**Computed formation energy and elastic constant C33 in crystals that contain gallium**

For 6 crystals that contain gallium, we collect here the formation energy and elastic constant C33 as obtained from PBEsol calculations carried out in GPAW 26.7.0.

```
crystal           formation energy (eV/atom)  C33 (GPa)
NaGaS2 (I-42d)                        -0.965       29.8
LiGaS2 (P3m1)                         -0.910       60.8
AgGaS2 (I-42d)                        -0.520       86.9
Ga2SbAs (P3m1)                        -0.179      129.7
Ga6SbAs5 (P31m)                       -0.260      145.3
TaNbGa6 (P4/mmm)                      -0.308      280.3
```

On the whole, the formation energy is higher where the elastic constant C33 is higher, although the trend is not strict. Not every pair follows this pattern. Although TaNbGa6 has a higher elastic constant C33 than Ga2SbAs, 280.3 GPa versus 129.7 GPa, its formation energy of -0.308 eV/atom is lower than that of Ga2SbAs, which is -0.179 eV/atom. Averaged over the 3 crystals that contain sulfur, the formation energy is -0.798 eV/atom, while the remaining crystals average -0.249 eV/atom.